Here we look at 12 crystals of three elements. Their mean nearest-neighbour distance, effective hole mass and minimum direct gap were calculated with PW91 in SIESTA 5.4.2 and are given in the table.

| crystal | mean nearest-neighbour distance (Å) | hole mass (mₑ) | minimum direct gap (eV) |
|---|---|---|---|
| Na3BrCl2 (P-6m2) | 2.89 | 1.15 | 3.99 |
| Na5I2Cl3 (C2/m) | 2.92 | 1.14 | 3.61 |
| ScInO3 (R3c) | 2.09 | 1.72 | 2.53 |
| ScH2F (P4/mmm) | 1.96 | 0.66 | 2.22 |
| AlInO3 (R3c) | 1.95 | 2.90 | 2.18 |
| RbAuSe (Cmcm) | 2.82 | 0.90 | 2.00 |
| Al4As3P (Cm) | 2.44 | 0.26 | 1.83 |
| GeSe4C (Cc) | 2.15 | 1.03 | 1.09 |
| Cd6SeS5 (P3m1) | 2.56 | 0.40 | 0.86 |
| B7Sb4P3 (R3m) | 2.10 | 0.27 | 0.75 |
| ScGaAs2 (P3m1) | 2.56 | 0.18 | 0.74 |
| Zn3CdO4 (Cm) | 2.02 | 0.30 | 0.45 |

On the whole, the minimum direct gap goes up with the effective hole mass: where the effective hole mass is larger, the minimum direct gap tends to be larger too. The tendency does not hold everywhere. Compare AlInO3 and Na5I2Cl3: the effective hole mass is 2.90 mₑ for AlInO3 and 1.14 mₑ for Na5I2Cl3, while the minimum direct gap is 2.18 eV for AlInO3 and 3.61 eV for Na5I2Cl3, so the minimum direct gap of AlInO3 is smaller. We find a further case in GeSe4C and ScH2F. With 1.03 mₑ, the effective hole mass of GeSe4C is larger than the 0.66 mₑ of ScH2F, yet the minimum direct gap of GeSe4C, 1.09 eV, is smaller than that of ScH2F, 2.22 eV. Averaged over the 3 crystals that contain oxygen, the effective hole mass is 1.64 mₑ. For the rest it is 0.67 mₑ. The largest effective hole mass belongs to AlInO3 (2.90 mₑ). The smallest effective hole mass belongs to ScGaAs2 (0.18 mₑ).